# Computed density and mean nearest-neighbour distance for crystals that contain tellurium

For 10 crystals that contain tellurium, the table gives the density and mean nearest-neighbour distance as calculated with PET-OMat-S+D3(BJ) in UPET. Unlike the other columns, the mean atomic mass follows directly from the formula.

```
crystal      structure  density (g/cm³)  mean atomic mass (u)  mean nearest-neighbour distance (Å)
Al3GaTe2Se2       P3m1            4.281                    70                                2.531
In2Sb2Te3S3         Cm            5.862                    95                                2.716
ZnCd2Te3         I-4m2            5.745                   112                                2.738
LiIn5Te8            C2            5.571                   114                                2.768
BiAs3Te3            Cm            7.171                   117                                2.852
Bi2Sb2Te3S3        R3m            6.621                   114                                2.860
ZrTe5             Cmcm            6.309                   122                                2.890
BiSbTe2S           R3m            6.872                   124                                2.964
LaAsTe            Pnma            6.832                   114                                2.977
Bi4Sb2Te9         C2/m            7.395                   149                                3.064
```

As a tendency, a larger mean nearest-neighbour distance is found together with a higher density. Compared with LiIn5Te8, In2Sb2Te3S3 has the higher density (5.862 g/cm³ against 5.571 g/cm³), yet its mean nearest-neighbour distance is smaller, at 2.716 Å against 2.768 Å. In the table, the highest density belongs to Bi4Sb2Te9 (7.395 g/cm³) and the lowest density to Al3GaTe2Se2 (4.281 g/cm³).